### The density, volume per atom and Debye temperature of crystals of three elements

Below are calculated values of the density, volume per atom and Debye temperature for 17 crystals of three elements. The method is PBEsol, and the program is VASP.

\begin{tabular}{lrrrr}
\hline
crystal & structure & density (g/cm³) & volume per atom (Å³) & elastic Debye temperature (K) \\
\hline
Si7SnC8 & F-43m & 3.89 & 10.98 & 957 \\
B3AsP2 & Pmm2 & 3.84 & 12.21 & 887 \\
NaLiH2 & P4/mmm & 1.20 & 11.09 & 700 \\
ZnSiO3 & Amm2 & 3.60 & 13.06 & 491 \\
TiNbRu6 & P4/mmm & 11.06 & 14.02 & 473 \\
Al3InNi4 & Im-3m & 7.08 & 12.61 & 439 \\
LiCo2Sn & Heusler & 8.07 & 12.53 & 429 \\
K3NaH4 & Pm-3m & 1.48 & 20.19 & 349 \\
NiCu2Hg & P4/mmm & 12.15 & 13.20 & 310 \\
CaPbS2 & P4/mmm & 5.34 & 24.22 & 289 \\
In2PN & R3m & 5.66 & 20.15 & 288 \\
Sc3Ag2Ir & P-3m1 & 8.28 & 18.14 & 274 \\
Sn2SeS & R-3m & 5.80 & 24.95 & 269 \\
Ba3GeS4 & Pm-3m & 4.29 & 29.66 & 263 \\
SnPb3S4 & Cmmm & 7.15 & 25.20 & 241 \\
Cu4ICl3 & P-43m & 4.97 & 20.35 & 197 \\
Cu2BrCl & P-4m2 & 5.00 & 20.14 & 190 \\
\hline
\end{tabular}

Crystals with a larger volume per atom mostly have a lower Debye temperature. There are exceptions. The tendency fails for CaPbS2 and Cu2BrCl. Of the two, CaPbS2 has the larger volume per atom, with 24.22 Å³ against 20.14 Å³. But the Debye temperature of CaPbS2 is higher: 289 K against 190 K. Likewise, K3NaH4 has a larger volume per atom than Sc3Ag2Ir (20.19 Å³ and 18.14 Å³). Its Debye temperature does not follow. It is higher, with 349 K for K3NaH4 and 274 K for Sc3Ag2Ir. The Debye temperature averages 232 K over the 3 crystals that contain copper. Over the rest it averages 454 K.